Calculated volume per atom and density of crystals that contain bromine

Listed below are the volume per atom and density of 10 crystals that contain bromine, as calculated with LDA in VASP. Unlike the other columns, the mean atomic mass was not calculated but taken from the formula.

| crystal | mean atomic mass (u) | volume per atom (Å³) | density (g/cm³) |
|---|---|---|---|
| AgBr (rock salt) | 93.9 | 21.79 | 7.16 |
| TlBr (rock salt) | 142.1 | 33.20 | 7.11 |
| RbAuBr3 (cubic perovskite) | 104.4 | 28.75 | 6.03 |
| LiRhBr2 (Cmcm) | 67.4 | 19.29 | 5.80 |
| SmBr2 (fluorite) | 103.4 | 29.75 | 5.77 |
| Cs2InAgBr6 (Fm-3m) | 96.8 | 30.93 | 5.20 |
| CsGeBr3 (cubic perovskite) | 89.1 | 31.10 | 4.75 |
| GeBr2 (CdI2 type) | 77.5 | 27.07 | 4.75 |
| RbBr (CsCl type) | 82.7 | 31.33 | 4.38 |
| LiBr2 (Ibam) | 55.6 | 23.42 | 3.94 |

On the whole, mean atomic mass follows density: where the density is higher, the mean atomic mass tends to be higher. One exception is LiRhBr2: its density is higher than that of CsGeBr3 (5.80 g/cm³ against 4.75 g/cm³), yet its mean atomic mass is lower, at 67.4 u against 89.1 u. Although the atoms of CsGeBr3 are heavier than those of LiRhBr2, CsGeBr3 has the lower density. Its volume per atom of 31.10 Å³, compared with 19.29 Å³, explains this fully. The highest density in the table belongs to AgBr, at 7.16 g/cm³, and the lowest to LiBr2, at 3.94 g/cm³. AgBr and TlBr have nearly the same density (7.16 g/cm³ and 7.11 g/cm³) but clearly different mean atomic mass: 93.9 u against 142.1 u.